The table below holds volume per atom and elastic constant C11 for 13 crystals that contain mercury. All values were calculated with PET-OMAD-S using UPET.

| crystal | structure | volume per atom (Å³) | C11 (GPa) |
|---|---|---|---|
| HgCdTe2 | R3m | 34.449 | 57.62 |
| BaSrHgSb2 | P3m1 | 34.306 | 59.30 |
| ZnCd3HgTe5 | R3m | 33.048 | 63.68 |
| Hg5Te3Se2 | R3m | 32.301 | 64.23 |
| HgPb2Te3 | P-3m1 | 31.171 | 50.25 |
| MgHg3Te2S2 | P3m1 | 29.029 | 63.49 |
| Cd2HgSe3 | I-4m2 | 28.358 | 75.25 |
| HgS | zinc blende | 25.329 | 67.40 |
| Zn3Hg3TeSe2S3 | P31m | 24.628 | 82.33 |
| Hg3Sb | Fm-3m | 23.999 | 50.49 |
| ZnHgS2 | R3m | 22.097 | 96.15 |
| Zn2CdHgS4 | P3m1 | 22.013 | 90.75 |
| GaHgSe2 | R-3m | 21.244 | 99.68 |

The highest elastic constant C11 belongs to GaHgSe2 (99.68 GPa) and the lowest to HgPb2Te3 (50.25 GPa). In most rows a higher elastic constant C11 goes with a smaller volume per atom.

Hg5Te3Se2 and Hg3Sb go against the trend. Elastic constant C11: 64.23 GPa and 50.49 GPa. Volume per atom: 32.301 Å³ and 23.999 Å³, so the volume per atom of Hg5Te3Se2 is larger. Mean elastic constant C11: 83.23 GPa for the 4 crystals that contain zinc, 65.30 GPa for the others. Similar elastic constant C11, different volume per atom: HgPb2Te3 (50.25 GPa, 31.171 Å³) and Hg3Sb (50.49 GPa, 23.999 Å³).